Calculated shear modulus and Debye temperature of crystals that contain cadmium

For this exercise I calculated the shear modulus and Debye temperature of 14 crystals that contain cadmium with HSE06, running the unnamed code, and collected the results in the table below. Unlike the other columns, the mean atomic mass needs no calculation beyond the formula.

```
crystal     structure  mean atomic mass (u)  shear modulus (GPa)  elastic Debye temperature (K)
CdRe3Ge2       P6/mmm                 136.0                   92                          343.0
CdPb3Se4        Pm-3m                 131.2                   28                          208.2
CdPbSe2        P4/mmm                 119.4                   28                          215.4
CdPb3S4         Pm-3m                 107.8                   32                          238.9
Al2CdTe4        P-42m                  96.7                   17                          194.8
CdPbS2           C2/m                  95.9                   27                          231.8
Cd3PbS4         Pm-3m                  84.1                   34                          273.8
CdWN2        P6_3/mmc                  81.1                  100                          429.6
Cd5PbS6          C2/m                  80.1                   33                          275.7
MgCdSe2         P-4m2                  73.7                   17                          216.1
Mg2Cd2TeS3         Cm                  62.2                   18                          241.4
GaCdCuS3           Cm                  57.0                   28                          299.6
CdSnO3            R3c                  55.8                   82                          474.4
MgCdS2          P-4m2                  50.2                   20                          277.0
```

A mean shear modulus of 18 GPa holds for the 3 crystals that contain magnesium, and one of 46 GPa for all others. On the whole, Debye temperature rises with shear modulus in this table, though not in every case. Not every pair fits. The Debye temperature of CdPb3Se4 is lower than that of Mg2Cd2TeS3 (208.2 K against 241.4 K), although the shear modulus of CdPb3Se4 is higher (28 GPa against 18 GPa).